**Crystals that contain oxygen: band gap, density and volume per atom**

The table below lists the band gap, density and volume per atom of 12 crystals that contain oxygen. I calculate all values with BLYP+U in VASP 6.6.1.

```
crystal    structure  band gap (eV)  density (g/cm³)  volume per atom (Å³)
Hf4C3O          Cmmm            0.0             12.4                 12.81
ReO3       ReO3 type            0.0              6.9                 14.02
WO3        ReO3 type            0.5              6.7                 14.41
Li2TaSbO6       P4/m            1.4              5.8                 11.84
Li2TaAsO6       P4/m            0.4              5.6                 10.81
Li2TaNbO6       P4/m            1.9              5.3                 12.02
Li2TaVO6        P4/m            1.0              5.1                 11.04
Ti2O3           R-3c            0.6              4.3                 11.21
MoO3       ReO3 type            0.2              4.2                 14.28
TiAlO3           R3c            0.0              4.0                 10.13
TiAl3O6           R3            0.0              3.9                  9.58
Al2O3           R-3c            5.9              3.8                  8.92
```

Here the density and the band gap seem unrelated, at least in any way the table makes clear.

Calculations of this kind cannot show that all of these crystals can be made. Some of them exist only on paper.